# Crystals of two elements and their calculated shear modulus, Poisson's ratio, bulk modulus and mean nearest-neighbour distance

The following table summarizes the shear modulus, Poisson's ratio, bulk modulus and mean nearest-neighbour distance of 15 crystals of two elements, as calculated with GPAW at the rSCAN level.

<table>
<tr><th>crystal</th><th>shear modulus (GPa)</th><th>Poisson's ratio</th><th>bulk modulus (GPa)</th><th>mean nearest-neighbour distance (Å)</th></tr>
<tr><td>RbBr (rock salt)</td><td>7.2</td><td>0.28</td><td>13.8</td><td>3.46</td></tr>
<tr><td>TlBr (rock salt)</td><td>6.5</td><td>0.35</td><td>19.7</td><td>3.33</td></tr>
<tr><td>TlCl (rock salt)</td><td>6.7</td><td>0.37</td><td>22.7</td><td>3.20</td></tr>
<tr><td>BaCl2 (fluorite)</td><td>13.0</td><td>0.32</td><td>32.6</td><td>3.18</td></tr>
<tr><td>CuI (zinc blende)</td><td>15.2</td><td>0.34</td><td>43.0</td><td>2.62</td></tr>
<tr><td>LaZn (CsCl type)</td><td>27.1</td><td>0.27</td><td>48.8</td><td>3.25</td></tr>
<tr><td>CuBr (zinc blende)</td><td>11.1</td><td>0.40</td><td>49.3</td><td>2.46</td></tr>
<tr><td>AlSb (zinc blende)</td><td>32.9</td><td>0.25</td><td>55.8</td><td>2.67</td></tr>
<tr><td>InAs (zinc blende)</td><td>29.1</td><td>0.28</td><td>56.8</td><td>2.64</td></tr>
<tr><td>CuCl (zinc blende)</td><td>8.7</td><td>0.43</td><td>58.2</td><td>2.32</td></tr>
<tr><td>BaO (rock salt)</td><td>39.4</td><td>0.28</td><td>75.9</td><td>2.78</td></tr>
<tr><td>AlAs (zinc blende)</td><td>45.1</td><td>0.25</td><td>76.0</td><td>2.46</td></tr>
<tr><td>GaP (zinc blende)</td><td>56.4</td><td>0.25</td><td>91.8</td><td>2.37</td></tr>
<tr><td>AlNi (CsCl type)</td><td>79.1</td><td>0.30</td><td>176.2</td><td>2.48</td></tr>
<tr><td>AlN (rock salt)</td><td>241.0</td><td>0.17</td><td>279.8</td><td>2.02</td></tr>
</table>

Of all entries, CuCl shows the highest Poisson's ratio (0.43) and AlN the lowest (0.17). Crystals with a higher shear modulus tend to have a lower Poisson's ratio.

An exception is found for CuI and RbBr. The shear modulus of CuI is higher (15.2 GPa against 7.2 GPa), yet its Poisson's ratio is higher (0.34 against 0.28). The series CuCl 0.43, CuBr 0.40, CuI 0.34 differs by a single element taken from successive rows of one group, and the Poisson's ratio falls at every step. When the crystals are grouped, the 3 that contain copper show a mean Poisson's ratio of 0.39, while the remainder show 0.28.